## Computed volumes per atom of crystals of four elements

We calculated the volumes per atom of 13 crystals of four elements. The method was SevenNet-0, and the program was SevenNet. The results are in the table. The mean atomic mass was not a result of the calculations. It followed from the formula. Not all of these crystals are known to be makeable. Some exist only as calculations.

| crystal | structure | volume per atom (Å³) | mean atomic mass (u) |
|---|---|---|---|
| Al2GaAsP2 | Cm | 21.699 | 43.43 |
| HfSi2GeO8 | C2 | 19.240 | 36.27 |
| Ba2LaTaO6 | Amm2 | 18.178 | 69.05 |
| LiMn6In3Sb3 | P-6m2 | 17.787 | 80.49 |
| HfTiCu2Ge2 | I4mm | 15.737 | 83.12 |
| AlCoAgRu | F-43m | 14.478 | 73.71 |
| LiZr2BiO6 | R3 | 13.655 | 49.44 |
| YSc2InN4 | I4/mmm | 12.818 | 43.71 |
| ScAlGa2N4 | P-42m | 12.147 | 33.43 |
| ZrHf3Ti2N6 | C2/m | 11.215 | 67.21 |
| HfTa3Nb2N6 | Cm | 11.073 | 82.60 |
| SiGeSn2O8 | Pm | 10.691 | 38.84 |
| CrWCN | I-4m2 | 9.825 | 65.46 |

Al2GaAsP2 had the largest volume per atom in the table, 21.699 Å³. CrWCN had the smallest, 9.825 Å³. Knowing the mean atomic mass did not help to predict the volume per atom here. The two were not clearly related. Among the crystals that contain nitrogen, 5 in all, the volume per atom averaged 11.416 Å³. The remaining crystals averaged 16.433 Å³.